The table lists net spin moment per atom and effective electron mass for 10 crystals of three elements. I calculated all values with r2SCAN in VASP.

| crystal | net moment per atom (μB) | electron mass (mₑ) |
|---|---|---|
| GdInN2 (R-3m) | 1.750 | 0.16 |
| TaFeO4 (Cmcm) | 0.833 | 1.59 |
| CrAsO4 (Cmcm) | 0.500 | 0.66 |
| NiWO4 (P2/c) | 0.333 | 1.02 |
| Sr3Mn2O8 (R-3m) | 0.308 | 1.71 |
| VSn3O8 (Immm) | 0.083 | 2.96 |
| NiSnO3 (R3c) | 0.000 | 0.29 |
| MnCd3Se4 (Pmm2) | 0.000 | 0.14 |
| MgCr2O4 (I4_1/amd) | 0.000 | 0.93 |
| MnGeO3 (R-3) | 0.000 | 0.33 |

In this table the net spin moment per atom does not follow the effective electron mass in any clear way.